For 14 crystals of space group Amm2 that contain arsenic, we collect here the lattice parameter c and formation energy as calculated with PET-OMAD-S+D3(BJ) using UPET 0.3.1.

| crystal | c (Å) | formation energy (eV/atom) |
|---|---|---|
| Al4As3P | 11.141 | -0.392 |
| Al8Sb6AsP | 11.863 | -0.110 |
| Ga4In4As3P5 | 11.387 | -0.219 |
| Ga4As3P | 11.097 | -0.289 |
| In4As3P | 11.945 | -0.129 |
| Al2B2AsP3 | 10.511 | -0.168 |
| AlGa3As3P | 11.113 | -0.308 |
| AlGa3BiAs3 | 11.579 | -0.146 |
| Al2In4B2Sb3As5 | 11.918 | 0.069 |
| Al2Ga2AsP3 | 10.917 | -0.403 |
| Al2In2AsP3 | 11.359 | -0.297 |
| GaInAs2 | 11.648 | -0.182 |
| Al4AsP3 | 10.940 | -0.469 |
| AlGa3SbAs3 | 11.448 | -0.218 |

The lattice parameter c spans from 10.511 Å for Al2B2AsP3 up to 11.945 Å for In4As3P. The formation energy and the lattice parameter c tend to rise together, with a higher formation energy generally accompanied by a larger lattice parameter c. Still, there are departures from the trend, such as Al2B2AsP3 and Al4As3P. Here Al2B2AsP3 has the higher formation energy, at -0.168 eV/atom against -0.392 eV/atom, while its lattice parameter c is smaller, at 10.511 Å against 11.141 Å. Moving one element down its group does not shift the lattice parameter c the same way at every step, as the series Al4As3P 11.141 Å, Ga4As3P 11.097 Å, In4As3P 11.945 Å shows.

Whether each of these crystals can be made is not something calculations like these reveal. Some of them exist only on paper.